We calculated the gap between filled and empty levels and maximum atomic spin moment of 13 phosphorus interstitials in crystals that contain phosphorus with PBEsol in VASP 6.6.1, and the table collects the results.

| crystal | crystal structure | defect | gap between filled and empty levels (eV) | max. spin moment of an atom (μB) |
|---|---|---|---|---|
| AlB3P4 | P-43m | P interstitial, cell of 33 atoms | 0.000 | 0.1 |
| AlGa3SbAs2P | Cm | P interstitial, cell of 33 atoms | 0.080 | 0.2 |
| BPO4 | I-4 | P interstitial, cell of 31 atoms | 1.060 | 0.4 |
| Na2PS3 | C2/m | P interstitial, cell of 37 atoms | 0.426 | 0.3 |
| AgPS3 | C2/m | P interstitial, cell of 31 atoms | 0.120 | 0.2 |
| GaAlP2 | P-4m2 | P interstitial, cell of 33 atoms | 0.000 | 0.1 |
| In2AsP | R3m | P interstitial, cell of 29 atoms | 0.000 | 0.1 |
| LiCoPO4 | I-4 | P interstitial, cell of 36 atoms | 0.385 | 2.5 |
| K4Na4AsPCl2 | Pm | P interstitial, cell of 25 atoms | 0.054 | 0.2 |
| Na4HgP2 | R-3m | P interstitial, cell of 29 atoms | 0.251 | 0.2 |
| GaPO4 | I-4 | P interstitial, cell of 31 atoms | 0.815 | 0.3 |
| Ga2AsP | P-4m2 | P interstitial, cell of 33 atoms | 0.000 | 0.1 |
| AlGa2P2N | Imm2 | P interstitial, cell of 31 atoms | 0.000 | 0.2 |

A mean gap between filled and empty levels of 0.753 eV holds for the 3 crystals that contain oxygen, against 0.093 eV for the rest. Comparing any two crystals, the one with the larger gap between filled and empty levels usually has the larger maximum atomic spin moment too. For the P interstitial in GaPO4 and the P interstitial in LiCoPO4, the gap between filled and empty levels is 0.815 eV and 0.385 eV, and the maximum atomic spin moment is 0.3 μB and 2.5 μB. Here the crystal with the larger gap between filled and empty levels has the smaller maximum atomic spin moment, against the tendency.